Given: the volume per atom and density of 9 crystals of two elements, as calculated with PBE in VASP 6.6.1. The mean atomic mass follows directly from the formula and is not a calculated value.

| crystal | volume per atom (Å³) | density (g/cm³) | mean atomic mass (u) |
|---|---|---|---|
| TiB2 (P6_3/mmc) | 9.38 | 4.10 | 23 |
| Cu3O (P4/mmm) | 11.14 | 7.70 | 52 |
| Ta2H (C222) | 13.07 | 15.37 | 121 |
| PtB (P4/mmm) | 13.31 | 12.84 | 103 |
| Al3C (P6/mmm) | 16.15 | 2.39 | 23 |
| SbS5 (P6/mmm) | 20.03 | 3.90 | 47 |
| P3C (P6_3/mmc) | 25.90 | 1.68 | 26 |
| Nb3W (ReO3 type) | 29.77 | 6.45 | 116 |
| RbPd (P2_1/m) | 35.68 | 4.46 | 96 |

As a tendency, the mean atomic mass is higher where the density is higher. TiB2 breaks this tendency: its density is higher than that of P3C (4.10 g/cm³ against 1.68 g/cm³), yet its mean atomic mass is lower (23 u against 26 u). The lower density of P3C comes from the room its atoms take up: volume per atom 25.90 Å³, compared with 9.38 Å³ for TiB2. This outweighs their greater mass. Of these, Ta2H has the highest density (15.37 g/cm³) and P3C the lowest density (1.68 g/cm³).